A table of defect formation energy and density of states near the Fermi level for point defects in crystals that contain platinum

Calculations with PBE, carried out in Quantum ESPRESSO, give the defect formation energy and density of states near the Fermi level of the 6 point defects in crystals that contain platinum listed below.

```
crystal	crystal structure	defect	defect formation energy (eV)	DOS within 0.4 eV of the Fermi level (states/eV per atom)
Zr6Ga2Pt	P-62m	Pt-on-Ga antisite, cell of 27 atoms	-0.14	1.105
PtIrSi2	P2_1/m	Pt vacancy, cell of 31 atoms	2.58	0.202
CuPt	R-3m	O interstitial, cell of 33 atoms	1.05	0.599
Al2PtIr	P4/mmm	Ir-on-Al antisite, cell of 32 atoms	1.90	0.277
LiPt	CsCl type	Li vacancy, cell of 31 atoms	1.01	0.437
Al3CuPt	P3m1	Al-on-Cu antisite, cell of 30 atoms	1.30	0.253
```

With 1.105 states/eV per atom, the Pt-on-Ga antisite in Zr6Ga2Pt shows the highest density of states near the Fermi level of the set, whereas the Pt vacancy in PtIrSi2, at 0.202 states/eV per atom, shows the lowest density of states near the Fermi level. A tendency can be seen for the density of states near the Fermi level to be lower in crystals whose defect formation energy is higher. Compared with the Li vacancy in LiPt, the O interstitial in CuPt has the higher defect formation energy (1.05 eV against 1.01 eV). Even so, its density of states near the Fermi level is higher: 0.599 states/eV per atom against 0.437 states/eV per atom.

Only neutral defects are treated. For their energies, atoms are exchanged with the pure elements.